## Comparing band gap and density in crystals that contain phosphorus

The table below collects the band gap and density for 13 crystals that contain phosphorus, computed with r2SCAN in the unnamed plane-wave code. The mean atomic mass column isn't a calculated result, since it simply follows from the formula. Calculations like these do not tell us whether every one of these crystals can actually be made, and some exist only on paper.

\begin{tabular}{lrrr}
\hline
crystal & mean atomic mass (u) & band gap (eV) & density (g/cm³) \\
\hline
Al2GaP3 (P3m1) & 36 & 1.9 & 2.9 \\
Al2In2AsP3 (Cmm2) & 56 & 1.6 & 4.0 \\
Al2In2As3P (Fmm2) & 67 & 1.4 & 4.5 \\
GaIn2P3 (Imm2) & 65 & 1.3 & 4.6 \\
AlGa5AsP5 (Cm) & 50 & 0.9 & 4.0 \\
AlSiP3 (Pnma) & 30 & 0.5 & 2.8 \\
Ga6In6Sb9As2P (P1) & 99 & 0.0 & 5.5 \\
Ga5Sb2P3 (R3m) & 69 & 0.0 & 4.8 \\
Re3P (I-42m) & 147 & 0.0 & 17.6 \\
TiP2 (P6/mmm) & 37 & 0.0 & 4.2 \\
Cs2AuPBr6 (P4/mmm) & 97 & 0.0 & 5.1 \\
Ga4In8Sb10PN (P3m1) & 103 & 0.0 & 5.6 \\
Mo3AsP2 (P-62c) & 71 & 0.0 & 7.8 \\
\hline
\end{tabular}

On the whole, mean atomic mass and density go up together, in the sense that crystals whose mean atomic mass is higher mostly have a higher density. One exception is Ga6In6Sb9As2P against Mo3AsP2: Ga6In6Sb9As2P has the higher mean atomic mass (99 u against 71 u), yet its density is lower, 5.5 g/cm³ against 7.8 g/cm³. Even with heavier atoms, Ga6In6Sb9As2P comes out less dense than Mo3AsP2. Its atoms take up more room (30.050 Å³ against 15.000 Å³), and with density being mean atomic mass over volume per atom, that is what does it.